The table below gives the minimum direct gap and ionisation energy for 9 films that contain yttrium. All values were obtained from PBE calculations carried out in CP2K 2026.2. All calculations were performed on structures that had previously been relaxed with PBEsol.

| crystal | crystal structure | film | minimum direct gap (eV) | ionisation energy (eV) |
|---|---|---|---|---|
| YScN2(110) | P4/mmm | 4.7 Å | 0.345 | 2.732 |
| YSc2InN4(100) | I-4m2 | 9.3 Å | 1.019 | 3.721 |
| LaYV2O8(100) | I-4m2 | 3.6 Å | 3.494 | 6.846 |
| YTaO4(010) | P2/c | 16.3 Å | 4.271 | 7.648 |
| YAgTe2(100) | P-42_1m | 6.9 Å | 1.374 | 5.299 |
| Y3AlN4(11-20) | R-3m | 8.3 Å | 0.526 | 2.903 |
| YAlN2(11-20) | P3m1 | 3.5 Å | 1.871 | 3.646 |
| YIn2Cu3O6(010) | C2/m | 5.1 Å | 0.955 | 4.782 |
| YScInN3(110) | I4mm | 7.0 Å | 0.902 | 3.700 |

In general, the ionisation energy increases with the minimum direct gap, so that a larger minimum direct gap mostly goes along with a higher ionisation energy. This trend is not without exceptions. YAlN2(11-20) has a larger minimum direct gap than YIn2Cu3O6(010) (1.871 eV against 0.955 eV), yet its ionisation energy is lower (3.646 eV against 4.782 eV). Values of the minimum direct gap span the interval between 0.345 eV, found for YScN2(110), and 4.271 eV, found for YTaO4(010).